Films that contain oxygen: mean nearest-neighbour distance and electron affinity

Calculated with r2SCAN in the unnamed plane-wave code, the mean nearest-neighbour distance and electron affinity of 13 films that contain oxygen are collected in the table below.

\begin{tabular}{lrrrr}
\hline
crystal & crystal structure & film & mean nearest-neighbour distance (Å) & electron affinity (eV) \\
\hline
SiO2(110) & rutile & 5.9 Å & 1.6918 & 3.4 \\
Ba2Cu2O3(100) & C2/m & 19.4 Å & 1.9839 & 1.4 \\
TiO2(001) & P2\_1/c & 10.0 Å & 1.8335 & 4.8 \\
HfO2(001) & rutile & 6.4 Å & 1.9437 & 1.9 \\
Ga2CO(11-20) & R3m & 9.9 Å & 1.9020 & 4.4 \\
LaSO(110) & Cmce & 13.4 Å & 2.2341 & 1.6 \\
CaSnO3(11-20) & R-3 & 5.5 Å & 2.0536 & 3.4 \\
SrO2(100) & Cmcm & 7.7 Å & 1.8191 & 1.4 \\
Na2Be2O3(001) & P2\_1/c & 9.8 Å & 1.7741 & 1.2 \\
YTaO4(100) & P2\_1 & 10.2 Å & 1.9990 & 3.5 \\
CO2(100) & P4\_12\_12 & 10.2 Å & 1.3148 & 3.9 \\
MgTaNbO6(100) & P-42\_1m & 4.7 Å & 1.8713 & 4.7 \\
MgTiO3(11-20) & R3c & 5.1 Å & 1.8526 & 3.2 \\
\hline
\end{tabular}

At 4.8 eV, the electron affinity of TiO2(001) is the largest in the set. That of Na2Be2O3(001), 1.2 eV, is the smallest. The mean nearest-neighbour distance gives no clear indication of the electron affinity here. TiO2(001) and SrO2(100) have nearly the same mean nearest-neighbour distance (1.8335 Å and 1.8191 Å) but clearly different electron affinities: 4.8 eV and 1.4 eV.